### Sheets that contain antimony compared by band gap and effective hole mass

Here are 6 sheets that contain antimony with their band gap and effective hole mass. Every value comes from a PBEsol calculation in GPAW 26.7.0. Before these calculations, the structures had been relaxed with r2SCAN.

```
crystal,band gap (eV),hole mass (mₑ)
GaBi2SbTe6,0.327,0.44
BiSbTe3,0.779,0.75
ScBiSb2Se6,0.855,0.99
ScBi2SbTe6,0.887,1.02
ScBiSb2Te6,0.909,0.89
ScBiSb2S6,1.088,1.01
```

A larger band gap usually comes with a larger effective hole mass here, with some exceptions. ScBiSb2Te6 breaks this: its band gap is larger than that of ScBiSb2Se6, 0.909 eV against 0.855 eV, yet its effective hole mass is smaller, 0.89 mₑ against 0.99 mₑ. The effective hole mass spans from GaBi2SbTe6, at 0.44 mₑ, to ScBi2SbTe6, at 1.02 mₑ.